## Computed lattice parameter a and transverse speed of sound of crystals of space group Cmmm

The table below holds calculated values of lattice parameter a and transverse speed of sound for 11 crystals of space group Cmmm. All of them come from rigid-ion Morse runs in LAMMPS 22 Jul 2025.

```
crystal,a (Å),transverse speed of sound (km/s)
Sr3Zr2SnO9,5.83,4.2
TiGeO4,6.32,5.3
Ba2SrSn3O9,5.81,3.6
BaSr2Zr3O9,5.90,4.3
BaSr2Ti3O9,5.59,4.1
TiSnO4,6.53,4.7
BaSr2Zr2SnO9,5.86,4.1
Zr3GeO8,6.72,4.8
Ti2Sn3O10,6.60,4.5
TiSiO4,6.12,5.6
Ba3Zr2SnO9,5.90,3.9
```

The table shows a tendency for the transverse speed of sound to increase with the lattice parameter a. Compare Ti2Sn3O10 with TiSiO4: Ti2Sn3O10 has the larger lattice parameter a (6.60 Å versus 6.12 Å) but the lower transverse speed of sound (4.5 km/s versus 5.6 km/s).

We split the table: the 5 crystals that contain barium average 4.0 km/s in transverse speed of sound, the others 4.8 km/s. TiSiO4 5.6 km/s, TiGeO4 5.3 km/s, TiSnO4 4.7 km/s: each step moves one element down its group, and each step lowers the transverse speed of sound. TiSiO4 has the highest transverse speed of sound in the table, 5.6 km/s, and Ba2SrSn3O9 the lowest, 3.6 km/s.

Such calculations leave open whether all these crystals can be made, and several of them exist only as calculated structures.